For 11 crystals of the CsCl type, the lattice parameter a and elastic constant C44 given below were calculated with PBEsol using VASP 6.6.1.

```
crystal   a (Å)  C44 (GPa)
NaPb     3.7832      22.48
KBr      3.9362       5.89
LiZn     3.0362      51.48
NaHg     3.6484      17.43
ZnCu     2.9142      97.79
KCl      3.7397       7.29
KI       4.2315       4.12
MnRh     2.9876     122.44
TlBr     3.9144      10.33
NaZn     3.5388      19.58
InPb     3.8227      15.03
```

A larger lattice parameter a tends to go with a lower elastic constant C44 in this table. NaPb and NaHg go against this tendency: NaPb has the larger lattice parameter a (3.7832 Å against 3.6484 Å), yet its elastic constant C44, 22.48 GPa, is higher than that of NaHg, 17.43 GPa. Although the lattice parameter a of LiZn (3.0362 Å) is close to that of MnRh (2.9876 Å), their elastic constants C44 differ clearly: 51.48 GPa against 122.44 GPa.